### Table of elastic constant C12, Poisson's ratio and mean nearest-neighbour distance for crystals of space group F-43m that contain selenium

The table lists the elastic constant C12, Poisson's ratio and mean nearest-neighbour distance of 8 crystals of space group F-43m that contain selenium, calculated with MACE-MPA-0 in MACE 0.3.16.

```
crystal      C12 (GPa)  Poisson's ratio  mean nearest-neighbour distance (Å)
Ta4InTe4Se4      43.82           0.3565                               2.6263
Ta4AlTe4Se4      45.99           0.3062                               2.5783
Ta4FeTe4Se4      51.92           0.3210                               2.5662
Al4FeHgSe8       57.17           0.3457                               2.5469
InMo4Se8         56.44           0.3116                               2.5175
AlMo4Se8         61.03           0.3078                               2.4605
FeMo4Se8         57.72           0.3010                               2.4492
GaNi4CuSe8       60.22           0.3353                               2.4320
```

Extremes of mean nearest-neighbour distance: maximum 2.6263 Å (Ta4InTe4Se4), minimum 2.4320 Å (GaNi4CuSe8). A higher elastic constant C12 mostly goes with a smaller mean nearest-neighbour distance in these crystals. Counter to this, Al4FeHgSe8 combines a higher elastic constant C12 than InMo4Se8 (57.17 GPa against 56.44 GPa) with a larger mean nearest-neighbour distance (2.5469 Å against 2.5175 Å).